We calculated the maximum atomic spin moment, formation energy and volume per atom of 11 crystals that contain germanium with PBE, running the calculations in VASP 6.6.1. The table gathers the results. Note the difference in origin: the mean atomic mass follows from the formula, not from the calculations.

```
crystal      structure  max. spin moment of an atom (μB)  mean atomic mass (u)  formation energy (eV/atom)  volume per atom (Å³)
VGe2Pb             R3m                               2.0                   101                        0.33                 21.96
InFe6Ge6        P6/mmm                               1.9                    68                       −0.01                 14.28
Cr2GeC        P6_3/mmc                               0.2                    47                       −0.11                 11.20
LuCr2Fe2Ge2       Pnnm                               1.0                    77                       −0.25                 14.26
V9GaGe2           Pmmm                               0.2                    56                       −0.28                 13.59
PrMn2Ge2C       P4/mmm                               1.9                    68                       −0.42                 14.41
CoPd5SiGe2          Pm                               1.1                    85                       −0.43                 14.83
Hf4Fe7Ge6        Im-3m                               1.2                    91                       −0.45                 14.37
Zr6Co16Ge7       Fm-3m                               0.0                    69                       −0.48                 13.35
LaMnGe2       I4_1/amd                               3.3                    85                       −0.49                 21.01
Sc3Fe4Ge4         Immm                               1.9                    59                       −0.51                 15.67
```

The largest maximum atomic spin moment belongs to LaMnGe2 (3.3 μB), the smallest to Zr6Co16Ge7 (0.0 μB). In this table, volume per atom and maximum atomic spin moment tend to move in the same direction, with a larger volume per atom in most cases pairing with a larger maximum atomic spin moment. Not every pair follows this rule. CoPd5SiGe2 has a larger volume per atom than InFe6Ge6 (14.83 Å³ against 14.28 Å³), yet its maximum atomic spin moment is smaller: 1.1 μB against 1.9 μB.

With PBE, calculated volumes are usually a little too large, and the densities are therefore slightly too low.